# Crystals of space group P-4m2: lattice parameter a and density

We consider here 8 crystals of space group P-4m2, whose lattice parameter a and density were computed with vdW-DF-C09 in SIESTA and are listed in the table that follows.

| crystal | a (Å) | density (g/cm³) |
|---|---|---|
| CsKZnSe2 | 4.8128 | 4.1 |
| GaInAs2 | 4.1857 | 5.3 |
| In3AgSb2Te2 | 4.6189 | 5.7 |
| In3AuSb2Te2 | 4.6275 | 6.2 |
| ZrHfSe4 | 4.5961 | 6.9 |
| HfSiC2 | 3.3060 | 7.3 |
| ZrHfO4 | 3.5835 | 8.3 |
| Ni3Pt3Sn2 | 3.8708 | 14.2 |

In most cases, the crystal with the higher density of a given pair is the one with the smaller lattice parameter a. Compare In3AuSb2Te2 with GaInAs2. With 6.2 g/cm³ against 5.3 g/cm³, In3AuSb2Te2 has a higher density, yet its lattice parameter a of 4.6275 Å is larger than the 4.1857 Å of GaInAs2.